### Films with (11-20) faces: ionisation energy and minimum direct gap

Calculated values of ionisation energy and minimum direct gap are given for 11 films with (11-20) faces. All calculations were carried out in VASP 6.6.1 at the r2SCAN level.

```json
[
  {"crystal": "NiTeSe(11-20)", "crystal structure": "P3m1", "film": "3.7 Å", "ionisation energy (eV)": 4.76, "minimum direct gap (eV)": 0.6},
  {"crystal": "GeSnSeS(11-20)", "crystal structure": "R3m", "film": "4.0 Å", "ionisation energy (eV)": 5.03, "minimum direct gap (eV)": 1.7},
  {"crystal": "KSrCO3F(11-20)", "crystal structure": "P-6m2", "film": "7.8 Å", "ionisation energy (eV)": 5.67, "minimum direct gap (eV)": 4.2},
  {"crystal": "Zn2HgTe3(11-20)", "crystal structure": "P3m1", "film": "6.6 Å", "ionisation energy (eV)": 5.36, "minimum direct gap (eV)": 1.7},
  {"crystal": "MgZnSeS(11-20)", "crystal structure": "R3m", "film": "8.1 Å", "ionisation energy (eV)": 6.36, "minimum direct gap (eV)": 3.1},
  {"crystal": "Al2CO(11-20)", "crystal structure": "P-6m2", "film": "8.6 Å", "ionisation energy (eV)": 5.26, "minimum direct gap (eV)": 2.9},
  {"crystal": "Al4PN3(11-20)", "crystal structure": "P3m1", "film": "4.9 Å", "ionisation energy (eV)": 5.25, "minimum direct gap (eV)": 2.1},
  {"crystal": "Zn2Cd2HgS5(11-20)", "crystal structure": "R3m", "film": "8.0 Å", "ionisation energy (eV)": 6.23, "minimum direct gap (eV)": 2.0},
  {"crystal": "CdSnPbTe3(11-20)", "crystal structure": "P3m1", "film": "8.8 Å", "ionisation energy (eV)": 4.85, "minimum direct gap (eV)": 1.1},
  {"crystal": "AlInAs2(11-20)", "crystal structure": "P3m1", "film": "12.4 Å", "ionisation energy (eV)": 5.31, "minimum direct gap (eV)": 1.5},
  {"crystal": "CdZnS2(11-20)", "crystal structure": "P3m1", "film": "5.9 Å", "ionisation energy (eV)": 6.33, "minimum direct gap (eV)": 2.7}
]
```

At the upper end of the range of minimum direct gap lies KSrCO3F(11-20) with 4.2 eV. At the lower end lies NiTeSe(11-20) with 0.6 eV. Crystals with a larger minimum direct gap tend to have a higher ionisation energy as well. Against this tendency, the ionisation energy of Al2CO(11-20) (5.26 eV) is lower than that of Zn2Cd2HgS5(11-20) (6.23 eV), even though the minimum direct gap of Al2CO(11-20) (2.9 eV) is larger than that of Zn2Cd2HgS5(11-20) (2.0 eV). The 3 crystals that contain tellurium have a mean minimum direct gap of 1.1 eV, the remaining ones a mean of 2.5 eV.